Calculated basal-plane Drude plasma energy and Fermi velocity for crystals that contain palladium

10 crystals that contain palladium were calculated with r2SCAN in the unnamed plane-wave code. The table gives their basal-plane Drude plasma energy and Fermi velocity.

```
crystal	basal-plane Drude plasma energy (eV)	mean Fermi velocity (×10⁵ m/s)
Zn2CuPd (P4/mmm)	8.052	9.1
Cu3Pd (I4/mmm)	7.032	8.3
In2Pd (P4/mmm)	6.761	10.3
InCuPd2 (P-6m2)	5.678	7.0
Pd3Mo (I4/mmm)	5.545	4.0
TiPd2 (I4/mmm)	5.006	3.4
Ti2Pd (I4/mmm)	4.848	4.4
AuPd2Sn (P-6m2)	4.661	7.1
MgPd3 (I4/mmm)	3.789	3.1
Pd2W (I4/mmm)	2.015	2.0
```

The basal-plane Drude plasma energy and the Fermi velocity tend to increase together across the table. Compare Pd3Mo with AuPd2Sn: basal-plane Drude plasma energy 5.545 eV and 4.661 eV, Fermi velocity 4.0 ×10⁵ m/s and 7.1 ×10⁵ m/s. Here the higher basal-plane Drude plasma energy comes with the lower Fermi velocity. 3 entries contain copper. Their Fermi velocity averages 8.1 ×10⁵ m/s, compared with 4.9 ×10⁵ m/s for the others.